# Formation energy and shear modulus of crystals of space group Pm-3m

The table summarizes the formation energy and shear modulus computed for 11 crystals of space group Pm-3m, using the r2SCAN method as implemented in the unnamed plane-wave code. Unlike the other quantities, the mean atomic mass is fixed by the chemical formula and requires no calculation.

| crystal | formation energy (eV/atom) | shear modulus (GPa) | mean atomic mass (u) |
|---|---|---|---|
| Cs3RbF4 | −2.85 | 11.18 | 70 |
| Yb4Se3S | −2.30 | 46.07 | 120 |
| La4Se3S | −2.30 | 36.47 | 103 |
| Sr4TeS3 | −2.29 | 30.51 | 72 |
| La4BiSb3 | −1.48 | 31.46 | 141 |
| La4Bi3Sb | −1.37 | 30.10 | 163 |
| Zn3CdO4 | −1.36 | 66.31 | 47 |
| LaB6 | −0.63 | 140.58 | 29 |
| NbV3C4 | −0.55 | 222.39 | 37 |
| YB6 | −0.47 | 88.54 | 22 |
| Ti4Fe8Sn3C | 0.21 | 104.44 | 63 |

In most cases, the shear modulus is higher where the formation energy is higher. One counterexample is found in La4Bi3Sb, whose formation energy is higher than that of Yb4Se3S (−1.37 eV/atom against −2.30 eV/atom) while its shear modulus is lower (30.10 GPa against 46.07 GPa).